# Results for crystals of three elements: effective hole mass and band gap

This table collects 11 crystals of three elements. Their effective hole mass and band gap were calculated with VASP at the mBJ level. The geometries going into these calculations come from a prior relaxation with PBEsol.

| crystal | hole mass (mₑ) | band gap (eV) |
|---|---|---|
| Ga3AlAs4 (R3m) | 0.21 | 1.67 |
| GaB3As4 (P-43m) | 0.23 | 0.98 |
| Al2SbAs (Cm) | 0.28 | 1.27 |
| GaAl3As4 (P-43m) | 0.28 | 1.88 |
| Mn2SeS (C2/m) | 0.32 | 1.24 |
| ZnHgSe2 (P3m1) | 0.32 | 1.02 |
| ScIn2N3 (P-3m1) | 0.50 | 2.27 |
| MgCdSe2 (P3m1) | 0.56 | 2.65 |
| ZrSO (P2_13) | 0.74 | 3.22 |
| Li8HfO6 (R-3) | 1.84 | 7.20 |
| Li8CeO6 (R-3) | 2.68 | 2.63 |

Of all entries, Ga3AlAs4 has the smallest effective hole mass and Li8CeO6 the largest, at 0.21 mₑ and 2.68 mₑ respectively. As a rule of thumb for this set, the larger the band gap, the larger the effective hole mass, with some exceptions. An example that goes the other way: the band gap of Ga3AlAs4 (1.67 eV) is larger than that of ZnHgSe2 (1.02 eV), and still Ga3AlAs4 has a smaller effective hole mass, 0.21 mₑ compared with 0.32 mₑ. GaAl3As4 and Mn2SeS form another exception. The band gap of GaAl3As4 is 1.88 eV and that of Mn2SeS is 1.24 eV, so GaAl3As4 has the larger band gap of the two. Its effective hole mass, however, is smaller: 0.28 mₑ for GaAl3As4 against 0.32 mₑ for Mn2SeS. The mean effective hole mass is 1.75 mₑ for the 3 crystals that contain oxygen and 0.34 mₑ for all the others. Similar band gap does not guarantee similar effective hole mass: MgCdSe2 has 2.65 eV and 0.56 mₑ, while Li8CeO6 has 2.63 eV and 2.68 mₑ.